Crystals of two elements and their volume per atom and density

Below you'll find the volume per atom and density of 10 crystals of two elements. Everything was calculated in the unnamed code at the PBE level. The mean atomic mass is fixed by the formula alone and isn't an output of the calculations.

```
crystal,structure,volume per atom (Å³),density (g/cm³),mean atomic mass (u)
Mo3As,P-6m2,17.56,8.6,90.7
Sr3Te,Cu3Au type,41.37,3.9,97.6
MgH2,rutile,10.25,1.4,8.8
Si2N,Pn-3m,12.37,3.1,23.4
Hf4C3,P6/mmm,16.21,11.0,107.1
NbCl,Pmma,22.45,4.7,64.2
BiTe,P6_3/mmc,42.61,6.6,168.3
Cu3Mo2,P-3m1,13.90,9.1,76.5
SiC,Fmm2,16.26,2.0,20.0
MoTe5,P4/mmm,32.78,6.2,122.3
```

The range of volume per atom runs from 10.25 Å³ for MgH2 up to 42.61 Å³ for BiTe. There's a general trend here: the larger the volume per atom, the higher the mean atomic mass, more or less. One exception is NbCl against Hf4C3: NbCl has the larger volume per atom (22.45 Å³ versus 16.21 Å³), but its mean atomic mass is lower, 64.2 u versus 107.1 u.